Table of longitudinal speed of sound and shear modulus: crystals that contain zirconium

Calculated with MACE-MPA-0 in MACE: longitudinal speed of sound and shear modulus of 10 crystals that contain zirconium.

| crystal | structure | longitudinal speed of sound (km/s) | shear modulus (GPa) |
|---|---|---|---|
| Zr2HfNb2N5 | R3m | 6.91 | 106.62 |
| Ba3Zr2HfO9 | Cmmm | 6.38 | 89.03 |
| BaSrZr2O6 | Fm-3m | 6.97 | 86.70 |
| Sr2ZrHfO6 | C2/m | 6.48 | 83.60 |
| Zr3MoSi2 | Fmm2 | 6.02 | 76.82 |
| ZrTaSi2 | P4/mmm | 5.50 | 75.10 |
| ZrSO | P2_13 | 6.52 | 51.82 |
| Zr3HfTe2S2O4 | P1 | 4.82 | 34.48 |
| ScZrAg3Hg3 | Pm | 3.05 | 23.99 |
| ZrHf2TaO8 | Pmm2 | 5.45 | 22.24 |

Mostly, the longitudinal speed of sound is higher in crystals whose shear modulus is higher. Ba3Zr2HfO9 and ZrSO go against this. Ba3Zr2HfO9 has the higher shear modulus (89.03 GPa against 51.82 GPa), yet its longitudinal speed of sound is lower: 6.38 km/s against 6.52 km/s. The shear modulus ranges from 22.24 GPa for ZrHf2TaO8 to 106.62 GPa for Zr2HfNb2N5.